In this experiment 16 crystals that contain niobium were calculated with PET-OMat-S in UPET, and their density and maximum zone-centre phonon frequency without LO shift are set out below. Only the mean atomic mass is not a computed value. It is given by the formula of each crystal.

| crystal | structure | density (g/cm³) | mean atomic mass (u) | max. phonon at Γ, no LO shift (cm⁻¹) |
|---|---|---|---|---|
| TiNbSi4 | F222 | 4.83 | 42 | 415 |
| Ti3NbAl6Ni2 | P2/m | 4.76 | 43 | 369 |
| HfNbAl3C4 | P-6m2 | 6.37 | 44 | 819 |
| NbVN | P3m1 | 7.08 | 53 | 555 |
| NbMoCN | P3m1 | 8.18 | 54 | 584 |
| TiTaNb4N6 | P3m1 | 8.74 | 57 | 555 |
| NbAlNiCu | P4mm | 7.39 | 61 | 306 |
| Ta2NbV2C5 | Immm | 9.73 | 62 | 701 |
| HfNbSi4 | F222 | 6.88 | 64 | 386 |
| Nb3Co3Si2Ge | P-6 | 7.79 | 65 | 408 |
| ScNbGe2Te2 | P4mm | 7.06 | 90 | 240 |
| HfNbSiGe | Pmmm | 8.83 | 93 | 333 |
| TaNbAlMo3 | Cmm2 | 9.90 | 98 | 338 |
| Nb6InTl | Pm-3 | 9.50 | 110 | 184 |
| Nb2W3Mo2 | C2/m | 13.30 | 133 | 263 |
| TaNb | P4/mmm | 12.20 | 137 | 166 |

The maximum zone-centre phonon frequency without LO shift ranges from 166 cm⁻¹ for TaNb to 819 cm⁻¹ for HfNbAl3C4. On the whole, the maximum zone-centre phonon frequency without LO shift is lower where the mean atomic mass is higher. An exception is Ta2NbV2C5: its mean atomic mass is higher than that of Ti3NbAl6Ni2 (62 u against 43 u), yet its maximum zone-centre phonon frequency without LO shift is higher (701 cm⁻¹ against 369 cm⁻¹).